# Table of density of states near the Fermi level and formation energy for crystals that contain nickel

Below are PBEsol values of density of states near the Fermi level and formation energy for 10 crystals that contain nickel, all calculated with Quantum ESPRESSO 7.5.

```
crystal     structure  DOS within 0.2 eV of the Fermi level (states/eV per atom)  formation energy (eV/atom)
AlNi             Pnma                                                       0.37                       -0.56
NiAg2PdSn4      P-3m1                                                       0.40                       -0.22
NiCu2Sn        Pmn2_1                                                       0.44                       -0.09
NiCu5          P4/mmm                                                       0.47                        0.01
Co2NiIrGe4         Pm                                                       0.47                       -0.31
In2Ni3Ag3          Pm                                                       0.52                        0.03
In4Ni3Au         P3m1                                                       0.67                        0.13
Ni2Mo            Immm                                                       0.70                       -0.10
Ni3Cu4           C2/m                                                       0.82                        0.02
Fe2NiPd          P3m1                                                       0.96                        0.08
```

A higher formation energy mostly goes with a higher density of states near the Fermi level, though not in every case. The trend does not hold for NiCu5 and Ni2Mo, among others: NiCu5 has the higher formation energy of the two (0.01 eV/atom against -0.10 eV/atom) but a lower density of states near the Fermi level (0.47 states/eV per atom against 0.70 states/eV per atom).

The same kind of exception is seen for In4Ni3Au relative to Ni3Cu4. The formation energy of In4Ni3Au is higher at 0.13 eV/atom versus 0.02 eV/atom, yet its density of states near the Fermi level of 0.67 states/eV per atom is lower than the 0.82 states/eV per atom found for Ni3Cu4. AlNi sits at the bottom of the formation energy range with -0.56 eV/atom, and In4Ni3Au at the top with 0.13 eV/atom.